Calculations with PBE+U in VASP 6.6.1 give the volume per atom, maximum atomic spin moment and band gap on the k-point mesh of the 6 crystals that contain oxygen shown in the table. A gap below 0.1 eV counts as zero.

| crystal | structure | volume per atom (Å³) | max. spin moment of an atom (μB) | gap on the k-point mesh (eV) |
|---|---|---|---|---|
| Cs2VW3O12 | Cm | 15.65 | 1.0 | 1.55 |
| Ba3NiOs2O9 | P6_3/mmc | 13.86 | 1.8 | 0.35 |
| Ca2CoMoO6 | I4/m | 11.80 | 2.7 | 1.73 |
| Cs3RbCo2O5 | C2/c | 22.44 | 2.9 | 1.79 |
| K2Fe4GeO9 | C2 | 16.31 | 4.2 | 2.41 |
| GdReClO4 | P-1 | 18.37 | 6.9 | 0.17 |

The volume per atom and the band gap on the k-point mesh show no clear relation in this table. The largest band gap on the k-point mesh in the table belongs to K2Fe4GeO9, with 2.41 eV. The smallest belongs to GdReClO4, with 0.17 eV.